Calculated minimum direct gaps of crystals of space group I-42m

The calculations cover 9 crystals of space group I-42m. They were run with HISS in the unnamed code. The table collects the resulting minimum direct gaps. These calculations use structures that were relaxed with r2SCAN. The mean atomic mass follows from the formula, not from the calculations.

| crystal | minimum direct gap (eV) | mean atomic mass (u) |
|---|---|---|
| Cu2HgSnSe4 | 0.665 | 95 |
| Cu2ZnSnSe4 | 1.010 | 78 |
| MgCu2SnSe4 | 1.374 | 73 |
| CdAg2SiSe4 | 1.842 | 84 |
| BeAl2SiP4 | 2.353 | 27 |
| Ag3PS4 | 3.008 | 60 |
| Mg2InAgS4 | 3.326 | 50 |
| LiMg2InS4 | 4.335 | 37 |
| Li3PS4 | 4.568 | 23 |

Look at the mean atomic mass and the minimum direct gap side by side. Where the mean atomic mass is higher, the minimum direct gap is mostly smaller. An exception appears with Mg2InAgS4 and BeAl2SiP4. Of the two, Mg2InAgS4 has the higher mean atomic mass: 50 u versus 27 u. Its minimum direct gap, however, is larger: 3.326 eV versus 2.353 eV. The 4 crystals that contain sulfur have a mean minimum direct gap of 3.809 eV. The others have a mean of 1.449 eV. Of all crystals in the table, Li3PS4 has the largest minimum direct gap, at 4.568 eV. The smallest minimum direct gap belongs to Cu2HgSnSe4, at 0.665 eV.